In this exercise we look at 13 crystals that contain arsenic. Their minimum direct gaps were calculated with LDA, using Quantum ESPRESSO, and are listed in the table. The crystal structures were relaxed beforehand with r2SCAN, a different method from the one used for these values. The mean atomic mass follows from the chemical formula alone and did not need any calculation.

\begin{tabular}{lrr}
\hline
crystal & minimum direct gap (eV) & mean atomic mass (u) \\
\hline
Ga4CdAs4S (R3m) & 0.2 & 72 \\
Al2Ga3As5 (R3m) & 0.6 & 64 \\
SrAs2C (R-3m) & 0.7 & 62 \\
GaAlAs2 (I-42d) & 1.0 & 62 \\
Ga4AsP3 (Pm) & 1.0 & 56 \\
GaB5As6 (Pmm2) & 0.4 & 48 \\
ScAl2B5As8 (Cm) & 0.2 & 47 \\
Al5As4P (Imm2) & 1.3 & 47 \\
Al3Ga2AsP4 (R3m) & 1.4 & 42 \\
YAsO4 (I4\_1/amd) & 4.0 & 38 \\
As3N5 (Imm2) & 1.7 & 37 \\
Al4AsP3 (Pm) & 1.6 & 34 \\
MgSiAs2O8 (Amm2) & 2.3 & 28 \\
\hline
\end{tabular}

A higher mean atomic mass mostly goes with a smaller minimum direct gap in this table. Against this tendency, GaAlAs2 has a higher mean atomic mass than ScAl2B5As8 (62 u against 47 u) and still a larger minimum direct gap (1.0 eV against 0.2 eV). Likewise, SrAs2C does not fit the pattern when set beside GaB5As6. Its mean atomic mass is higher (62 u against 48 u), yet the minimum direct gap of SrAs2C is larger than that of GaB5As6, 0.7 eV against 0.4 eV. These results say nothing about whether every crystal listed can actually be made. Some are known only on paper.